The following values are calculated, not measured: maximum atomic spin moment and gap between filled and empty levels for 8 point defects in crystals that contain magnesium, obtained with revPBE in SIESTA. The geometries used here come from an earlier relaxation with PBEsol.

| crystal | crystal structure | defect | max. spin moment of an atom (μB) | gap between filled and empty levels (eV) |
|---|---|---|---|---|
| Li6MgF8 | Fm-3m | Li vacancy, cell of 29 atoms | 0.13 | 0.00 |
| Mg2SiGeO6 | R3 | Mg-on-Ge antisite, cell of 40 atoms | 0.18 | 0.00 |
| MgZn7O8 | Amm2 | Ag-doped, cell of 32 atoms | 0.29 | 0.00 |
| MgZnO2 | Pmmm | Au-doped, cell of 48 atoms | 0.45 | 0.45 |
| BaLi2MgP2O8 | P-3 | Ge-doped, cell of 42 atoms | 0.46 | 0.00 |
| KMgF3 | cubic perovskite | Sb-doped, cell of 35 atoms | 0.60 | 0.69 |
| MgF2 | Pa-3 | S-doped, cell of 24 atoms | 0.70 | 1.25 |
| MgNb2O6 | P-42_1m | Ir-doped, cell of 36 atoms | 0.97 | 0.04 |

The maximum atomic spin moment ranges from 0.13 μB for the Li vacancy in Li6MgF8 to 0.97 μB for Ir-doped MgNb2O6. The gap between filled and empty levels and the maximum atomic spin moment broadly rise together. Crystals with a larger gap between filled and empty levels mostly also have a larger maximum atomic spin moment. This does not hold for Sb-doped KMgF3 and Ir-doped MgNb2O6. Although the gap between filled and empty levels of Sb-doped KMgF3 is larger (0.69 eV compared with 0.04 eV), its maximum atomic spin moment is smaller (0.60 μB compared with 0.97 μB).